The minimum direct gap and ionisation energy of 8 films with (100) faces have been calculated with PBEsol+D3(BJ), using SIESTA. The results are collected in the following table. The structures used here had been relaxed beforehand with PBEsol.

\begin{tabular}{lrrrr}
\hline
crystal & crystal structure & film & minimum direct gap (eV) & ionisation energy (eV) \\
\hline
Al3SbAs2(100) & Imm2 & 8.3 Å & 1.2 & 5.10 \\
MgGeO3(100) & Pnma & 5.1 Å & 2.2 & 6.07 \\
Ag2GeS3(100) & Cmc2\_1 & 17.5 Å & 1.0 & 5.61 \\
SnO2(100) & I4/m & 16.0 Å & 1.2 & 7.09 \\
AgAuTe(100) & Cmcm & 4.4 Å & 2.3 & 5.25 \\
Al3GaInAs5(100) & Imm2 & 8.1 Å & 1.4 & 5.03 \\
NaAgO2(100) & C2/m & 8.4 Å & 0.9 & 5.38 \\
GaIn2P3(100) & I-4m2 & 6.1 Å & 0.8 & 5.06 \\
\hline
\end{tabular}

The minimum direct gap ranges from 0.8 eV for GaIn2P3(100) to 2.3 eV for AgAuTe(100). Across these crystals, the ionisation energy gives no clear indication of the minimum direct gap.